We ran PBEsol calculations in VASP 6.6.1 on 9 crystals that contain hydrogen, and the table shows the resulting density of states near the Fermi level, volume per atom, density and band gap. As is common for PBEsol, the calculated band gaps are usually below the measured ones. The calculations cannot confirm that all of these crystals can be produced, and some of them have so far existed only on paper.

```
crystal	DOS within 0.2 eV of the Fermi level (states/eV per atom)	volume per atom (Å³)	density (g/cm³)	band gap (eV)
TaNiH (Amm2)	0.7	9.9	13.40	0.000
PdH (rock salt)	0.2	8.4	10.57	0.000
Ag2PtH4 (I4/mmm)	0.0	10.5	9.41	0.000
ZrMoH (Amm2)	0.6	13.0	8.03	0.000
ZrFeH2 (Cmmm)	0.6	8.6	7.23	0.000
V2GeSnH2 (Pmm2)	0.5	11.3	7.21	0.000
Cs2CdPbH6 (Fm-3m)	0.1	17.0	5.78	0.000
SnH2 (I4/mmm)	0.2	12.1	5.51	0.000
CaScGeH (P-6m2)	0.1	18.8	3.51	0.000
```

As a rule of thumb for this table, a higher density goes along with a smaller volume per atom, though not in every case. Ag2PtH4 and ZrFeH2 break the pattern: Ag2PtH4 has the higher density of the two (9.41 g/cm³ versus 7.23 g/cm³), and still its volume per atom (10.5 Å³) is larger than that of ZrFeH2 (8.6 Å³). Density is the mean atomic mass divided by the volume per atom, so the higher density of Ag2PtH4 compared with ZrFeH2, despite its larger volume per atom, comes down to heavier atoms: 59 u on average for Ag2PtH4 against 37 u for ZrFeH2. ZrMoH and V2GeSnH2 also go against the tendency. The density of ZrMoH is higher at 8.03 g/cm³, compared with 7.21 g/cm³ for V2GeSnH2, but its volume per atom is larger, 13.0 Å³ against 11.3 Å³. The comparison between ZrMoH and V2GeSnH2 shows that volume per atom does not settle density alone. The atoms of ZrMoH occupy more space, but with a mean atomic mass of 63 u against 49 u, they are heavy enough to make ZrMoH the denser crystal, as density is mean atomic mass over volume per atom.